Crystals that contain sulfur: formation energy and electronic permittivity

The table below lists the formation energy and electronic permittivity of 6 crystals that contain sulfur. I calculate all values with r2SCAN+D3(BJ) in the unnamed plane-wave code.

```
crystal,structure,formation energy (eV/atom),electronic relative permittivity
AuBS2,I-42d,-0.20,9.3
Sc2CuAgS4,I-42m,-1.37,6.8
Al2CuAgS4,I-42m,-0.95,5.7
BaWS4,I4_1/a,-1.30,5.3
Mg2AlAgS4,I-42m,-1.34,4.5
Ca2AlAgS4,I-42m,-1.57,4.3
```

I see a tendency for the electronic permittivity to be higher in crystals whose formation energy is higher. BaWS4 and Sc2CuAgS4 go against this: BaWS4 has the higher formation energy (-1.30 eV/atom against -1.37 eV/atom), yet its electronic permittivity is lower, 5.3 against 6.8. Of all the crystals here, AuBS2 comes out with the highest formation energy (-0.20 eV/atom), while Ca2AlAgS4 has the lowest (-1.57 eV/atom).